Here are 7 crystals of space group P6_3mc with their band gaps. The values were calculated with PBEsol, using SIESTA. The crystal structures themselves had been relaxed beforehand with a different method, r2SCAN. I should add that the mean atomic mass was not calculated in the runs. You get it from the formula alone.

```
crystal     mean atomic mass (u)  band gap (eV)
CaAlPO                      28.5           2.24
CaAlAsO                     39.5           2.12
CaAlSbO                     51.2           1.37
CaAlBiO                     73.0           0.74
NaSnP                       57.6           0.47
MoN                         55.0           0.00
Sr2AlInSn2                  92.4           0.00
```

Look at CaAlPO 2.24 eV, CaAlAsO 2.12 eV, CaAlSbO 1.37 eV, CaAlBiO 0.74 eV, where just one element goes down the periodic table within its group. The band gap decreases throughout. There is a tendency for a larger band gap to go with a lower mean atomic mass. It is a tendency, not a strict rule. The tendency does not hold for CaAlBiO and MoN. Although CaAlBiO has a larger band gap (0.74 eV against 0.00 eV), its mean atomic mass (73.0 u) is higher than that of MoN (55.0 u). Averaged over the 4 crystals that contain calcium, the band gap is 1.62 eV. For the remaining crystals the mean is 0.16 eV.